### Band gaps in a set of crystals that contain oxygen

For 9 crystals that contain oxygen, I calculated band gaps with evGW0@r2SCAN in VASP 6.6.1, and the table collects them. Before these runs, all structures were relaxed with r2SCAN. Unlike the other columns, the mean atomic mass follows from the formula alone.

```
crystal	band gap (eV)	mean atomic mass (u)
BiSbSeO2 (Cmmm)	0.37	88
ZrHf2TiO8 (C2/m)	4.70	52
V2MoO8 (Cmm2)	2.52	30
SrCaZr2O6 (P4/mmm)	5.42	41
ZrHf2TiO8 (Immm)	4.76	52
In2O3 (C2/m)	2.37	56
Mg2Al3GaO8 (Cm)	7.12	23
Al2O3 (C2/m)	7.81	20
Ga2O3 (C2/m)	4.72	37
```

Crystals with a larger band gap mostly have a lower mean atomic mass, though not in every case. ZrHf2TiO8 (Immm) goes against this: its band gap is larger than that of V2MoO8 (4.76 eV against 2.52 eV), yet its mean atomic mass is higher, 52 u against 30 u. In the series Al2O3 7.81 eV, Ga2O3 4.72 eV, In2O3 2.37 eV, each step down the group decreases the band gap.